The table lists change in volume per atom and distance to the site's neighbours for 8 point defects in crystals that contain oxygen. All values were calculated at the PBEsol level with VASP 6.6.1.

```
crystal	crystal structure	defect	change in volume (%)	mean distance to neighbours (Å)
AlGaIn2O6	P-6m2	4.17% P	4.69	2.1889
HfSnO4	Pmn2_1	6.25% N	0.75	2.1259
AlBiO3	R3c	Zn-doped, cell of 40 atoms	1.95	2.0696
BaTaO3	cubic perovskite	25% Nb	0.04	2.0561
MgCu2O3	Pmmn	8.33% N	-0.66	2.0498
Ga2CdO4	spinel	3.12% N	0.20	2.0348
TaNbO5	Pm	Ti-doped, cell of 28 atoms	-0.67	1.9779
EuTiO3	I4/mcm	16.7% N	-0.45	1.9192
```

The largest distance to the site's neighbours in the table belongs to AlGaIn2O6 with 4.17% P, at 2.1889 Å. The smallest belongs to EuTiO3 with 16.7% N, at 1.9192 Å. In this table, distance to the site's neighbours and change in volume per atom tend to rise together. An example against the trend: HfSnO4 with 6.25% N has a distance to the site's neighbours of 2.1259 Å, Zn-doped AlBiO3 one of 2.0696 Å. The change in volume per atom of HfSnO4 with 6.25% N is 0.75 %, which is smaller than 1.95 % for Zn-doped AlBiO3.